This table holds calculated lattice parameter a and formation energy for 8 crystals of space group Pn-3m. The method was PBE+D3, run in CP2K 2026.2. Mean atomic mass comes from the chemical formula alone. No calculation was needed for it.

| crystal | a (Å) | mean atomic mass (u) | formation energy (eV/atom) |
|---|---|---|---|
| Hg3As2 | 6.508 | 150.32 | 0.3854 |
| Cd3As2 | 6.396 | 97.41 | 0.1107 |
| Hg3P2 | 6.293 | 132.74 | 0.5109 |
| Cd3P2 | 6.213 | 79.84 | 0.1779 |
| Mg3As2 | 6.190 | 44.55 | −0.3664 |
| Mg3P2 | 6.011 | 26.97 | −0.3850 |
| Zn3As2 | 5.882 | 69.20 | 0.0662 |
| Zn3P2 | 5.650 | 51.62 | −0.0031 |

The lattice parameter a ranges from 5.650 Å for Zn3P2 to 6.508 Å for Hg3As2. Here lattice parameter a and mean atomic mass mostly rise together. A larger lattice parameter a usually comes with a higher mean atomic mass. Mg3As2 and Zn3As2 break the pattern. With 6.190 Å against 5.882 Å, Mg3As2 has the larger lattice parameter a. Its mean atomic mass of 44.55 u is lower than the 69.20 u of Zn3As2. Going down a group gives a clean trend here: Zn3As2 5.882 Å, Cd3As2 6.396 Å, Hg3As2 6.508 Å. The lattice parameter a increases each time.